Listed: change in volume per atom and distance to the site's neighbours of 10 cadmium-doped crystals that contain phosphorus, computed with SevenNet-0 in SevenNet.

| crystal | crystal structure | defect | change in volume (%) | mean distance to neighbours (Å) |
|---|---|---|---|---|
| GaInSbP | P3m1 | Cd-doped, cell of 36 atoms | -0.951 | 2.71 |
| Ga4In2Sb5P | Pm | Cd-doped, cell of 24 atoms | -0.558 | 2.79 |
| In2SbP | P3m1 | Cd-doped, cell of 36 atoms | -0.421 | 2.71 |
| Ga2InAs2P | P3m1 | Cd-doped, cell of 24 atoms | -0.085 | 2.57 |
| Al2InP3 | I-4m2 | Cd-doped, cell of 30 atoms | 0.065 | 2.55 |
| Al2GaInAsP3 | Cm | Cd-doped, cell of 48 atoms | 1.042 | 2.56 |
| ZnGeP2 | I-42d | Cd-doped, cell of 40 atoms | 1.247 | 2.54 |
| AlGa2P3 | P3m1 | Cd-doped, cell of 36 atoms | 1.374 | 2.53 |
| AlGa3P4 | R3m | Cd-doped, cell of 32 atoms | 1.671 | 2.51 |
| Al4Ga4As5P3 | Pm | Cd-doped, cell of 32 atoms | 1.714 | 2.57 |

At 1.714 %, the change in volume per atom of Cd-doped Al4Ga4As5P3 is the largest in the table. The smallest is that of Cd-doped GaInSbP, at -0.951 %. Where the change in volume per atom is larger, the distance to the site's neighbours is usually smaller. Against this trend, the distance to the site's neighbours of Cd-doped Al4Ga4As5P3 (2.57 Å) is larger than that of Cd-doped ZnGeP2 (2.54 Å), even though the change in volume per atom of Cd-doped Al4Ga4As5P3 (1.714 %) is larger than that of Cd-doped ZnGeP2 (1.247 %).